**Minimum direct gap, effective hole mass and effective electron mass of crystals that contain selenium**

We report the minimum direct gap, effective hole mass and effective electron mass of 8 crystals that contain selenium. The values were obtained from PBE calculations in GPAW 26.7.0. Before these calculations, the structures were relaxed with PBEsol, which is a different method. The calculations do not provide the mean atomic mass. It is obtained from the formula of each crystal.

```
crystal,structure,mean atomic mass (u),minimum direct gap (eV),hole mass (mₑ),electron mass (mₑ)
SnSeO4,Pnma,44,2.8,1.25,0.89
K2SnSe3,P-1,72,1.7,0.82,0.36
FeSeS,Pmn2_1,56,1.1,0.78,1.46
NaBiSe2,R3m,97,1.6,0.36,0.50
MgCdSe2,P3m1,74,1.4,0.35,0.13
MgZn2Se3,P3m1,65,1.5,0.34,0.12
ZnBeSe2,R3m,58,2.4,0.34,0.16
Tl2SnSe3,P-1,127,0.7,0.33,0.27
```

The effective hole mass mostly increases with the effective electron mass, so a larger effective electron mass usually means a larger effective hole mass. A departure from this pattern appears for Tl2SnSe3 and MgCdSe2. The effective electron mass is larger for Tl2SnSe3 (0.27 mₑ) than for MgCdSe2 (0.13 mₑ), yet the effective hole mass is smaller for Tl2SnSe3 (0.33 mₑ) than for MgCdSe2 (0.35 mₑ). For the 3 crystals that contain tin, the mean effective hole mass is 0.80 mₑ. The remaining crystals average 0.43 mₑ.